Consider the 11 crystals of space group Cm in the table below, whose band gaps have been obtained from LDA calculations run in SIESTA 5.4.2. We start from structures that had already been relaxed with PBE. Unlike the other columns, the mean atomic mass needs no calculation of this kind, since it follows from the formula.

```
crystal	mean atomic mass (u)	band gap (eV)
Zr2HfTiSi8	52.79	0.00
Ge3C	57.48	0.00
TaNbAsP	94.94	0.00
YSc4AlN6	31.65	0.15
Ga3In3AsP5	65.29	0.39
AlIn2BN4	40.43	0.77
YSc2In2N5	47.85	1.12
Al3In3AsP5	54.60	1.19
MgCdTeS	74.09	1.29
Mg4Te3Se	69.87	1.90
GaAl3N4	25.84	3.49
```

In this set of crystals, knowing the mean atomic mass tells us little about the band gap.